A table of work function and mean nearest-neighbour distance for single layers

To get a feel for how such data can be read, we start from a table of 10 single layers. Their work function and mean nearest-neighbour distance were calculated with PBE in SIESTA.

```json
[
  {"crystal": "VAlTe4", "work function (eV)": 4.974, "mean nearest-neighbour distance (Å)": 2.77},
  {"crystal": "CuSn5O6", "work function (eV)": 4.478, "mean nearest-neighbour distance (Å)": 2.16},
  {"crystal": "GeSn2Te6", "work function (eV)": 5.087, "mean nearest-neighbour distance (Å)": 2.94},
  {"crystal": "WS2", "work function (eV)": 4.942, "mean nearest-neighbour distance (Å)": 2.43},
  {"crystal": "Nb5S8", "work function (eV)": 5.890, "mean nearest-neighbour distance (Å)": 2.48},
  {"crystal": "MnFeCl4", "work function (eV)": 5.540, "mean nearest-neighbour distance (Å)": 2.51},
  {"crystal": "Nb2PdS6", "work function (eV)": 5.530, "mean nearest-neighbour distance (Å)": 2.42},
  {"crystal": "Nb2PbS6", "work function (eV)": 5.818, "mean nearest-neighbour distance (Å)": 2.54},
  {"crystal": "GeSnTe2Se2", "work function (eV)": 5.293, "mean nearest-neighbour distance (Å)": 2.76},
  {"crystal": "GeSnTe4", "work function (eV)": 5.145, "mean nearest-neighbour distance (Å)": 2.91}
]
```

Reading down the column, we find that the mean nearest-neighbour distance is largest for GeSn2Te6, at 2.94 Å, and smallest for CuSn5O6, at 2.16 Å. Sorting the table by work function leaves the values of mean nearest-neighbour distance in no recognisable order, so the two appear unrelated in this set.